## Computed minimum direct gaps of crystals that contain phosphorus

Calculations with PW91 in Quantum ESPRESSO gave the minimum direct gaps for 7 crystals that contain phosphorus, which are tabulated below. The geometries were taken from an earlier relaxation with PBE. The column for mean atomic mass followed from the composition alone and did not depend on the calculations.

| crystal | structure | minimum direct gap (eV) | mean atomic mass (u) |
|---|---|---|---|
| BaBPF10 | P-62m | 7.4 | 28.39 |
| BaCd2P2 | P-3m1 | 0.7 | 84.82 |
| Ga7As2P5 | R3m | 0.9 | 56.63 |
| Ga3As2P | I-4m2 | 0.5 | 65.00 |
| AlIn2As2P | P3m1 | 0.3 | 72.91 |
| Al4GaIn2P7 | Imm2 | 1.4 | 44.58 |
| Al3As2P | Imm2 | 1.6 | 43.63 |

Of the crystals listed, BaBPF10 had the largest minimum direct gap (7.4 eV) and AlIn2As2P the smallest (0.3 eV). A higher mean atomic mass was, as a rule, accompanied by a smaller minimum direct gap. The comparison of BaCd2P2 with Ga3As2P ran counter to this: a mean atomic mass of 84.82 u against 65.00 u came with a minimum direct gap of 0.7 eV against 0.5 eV, so the minimum direct gap of BaCd2P2 was larger.